# Computed density, volume per atom and Fermi velocity for a set of crystals of space group I4_1/amd

This memo collects calculated density, volume per atom and Fermi velocity for 11 crystals of space group I4_1/amd. The calculations were run with LDA in GPAW.

| crystal | density (g/cm³) | volume per atom (Å³) | mean Fermi velocity (×10⁵ m/s) |
|---|---|---|---|
| Al | 2.43 | 18.4 | 13.81 |
| Si | 3.13 | 14.9 | 12.81 |
| TiAl | 4.01 | 15.5 | 2.89 |
| AlSb | 5.63 | 21.9 | 10.57 |
| NbAl | 6.18 | 16.1 | 4.37 |
| LiAg | 6.44 | 14.8 | 9.01 |
| Ge | 6.74 | 17.9 | 13.72 |
| AlAg | 7.11 | 15.8 | 9.96 |
| Sn | 7.57 | 26.0 | 13.10 |
| In | 7.58 | 25.2 | 13.38 |
| Bi | 11.00 | 31.6 | 14.72 |

The highest Fermi velocity in the table belongs to Bi (14.72 ×10⁵ m/s), and the lowest belongs to TiAl (2.89 ×10⁵ m/s). The volume per atom and the Fermi velocity mostly move in the same direction. A crystal with a larger volume per atom usually also has a higher Fermi velocity. One exception: NbAl has a larger volume per atom than Si (16.1 Å³ against 14.9 Å³), while the Fermi velocity of NbAl is lower (4.37 ×10⁵ m/s against 12.81 ×10⁵ m/s). TiAl and AlAg have nearly the same volume per atom (15.5 Å³ and 15.8 Å³), yet their values of Fermi velocity differ clearly: 2.89 ×10⁵ m/s and 9.96 ×10⁵ m/s.